Calculations with PBE in CP2K gave the band gap and effective electron mass of 7 crystals of space group Fdd2, which are collected in the table below. The crystal structures had been relaxed with PBEsol before these calculations were made. The mean atomic mass given in the table was not a result of the calculations but followed from the chemical formula.

```
crystal,band gap (eV),mean atomic mass (u),electron mass (mₑ)
V2Te2O9,2.115,39,8.69
NaLiH4N2,2.263,8,0.45
Nb2Te2O9,2.840,45,1.14
Ta2Te2Se9,0.379,102,0.81
Ta2Te2O9,2.811,59,0.92
ZrP2S6,2.026,38,1.62
Ta2Te2S9,0.900,70,1.22
```

The effective electron mass ranged from 0.45 mₑ for NaLiH4N2 to 8.69 mₑ for V2Te2O9. Within this table, the effective electron mass showed no consistent dependence on the mean atomic mass. Along the series Ta2Te2O9 0.92 mₑ, Ta2Te2S9 1.22 mₑ, Ta2Te2Se9 0.81 mₑ, steps down the group did not all move the effective electron mass in the same direction.